I calculated the Fermi velocity, elastic constant C12, density of states near the Fermi level and elastic constant C44 of 9 crystals that contain germanium with PBE, using VASP, and the values are collected below.

| crystal | mean Fermi velocity (×10⁵ m/s) | C12 (GPa) | DOS within 0.2 eV of the Fermi level (states/eV per atom) | C44 (GPa) |
|---|---|---|---|---|
| ZnAg2Ge (Heusler) | 10.00 | 81 | 0.321 | 12.7 |
| TiGe (rock salt) | 3.50 | 42 | 0.320 | 5.9 |
| GeC (rock salt) | 6.96 | 108 | 0.435 | 126.9 |
| Li3Ge (Fm-3m) | 7.49 | 27 | 0.335 | 43.0 |
| Ru2SiGe (Heusler) | 8.40 | 127 | 0.186 | 58.9 |
| ZnRhIrGe (F-43m) | 3.69 | 182 | 0.454 | 60.5 |
| GeSnN2 (R-3m) | 5.00 | 97 | 0.282 | 54.7 |
| Fe3Ge (Fm-3m) | 2.93 | 163 | 0.831 | 129.7 |
| TaNbGe (P3m1) | 4.14 | 120 | 0.531 | 72.2 |

Most crystals with a higher elastic constant C44 also have a higher elastic constant C12. Compared with Ru2SiGe, GeC has a higher elastic constant C44 (126.9 GPa against 58.9 GPa) and still an elastic constant C12 that is lower (108 GPa against 127 GPa). Fe3Ge has the highest elastic constant C44 in the table (129.7 GPa), and TiGe has the lowest elastic constant C44 (5.9 GPa).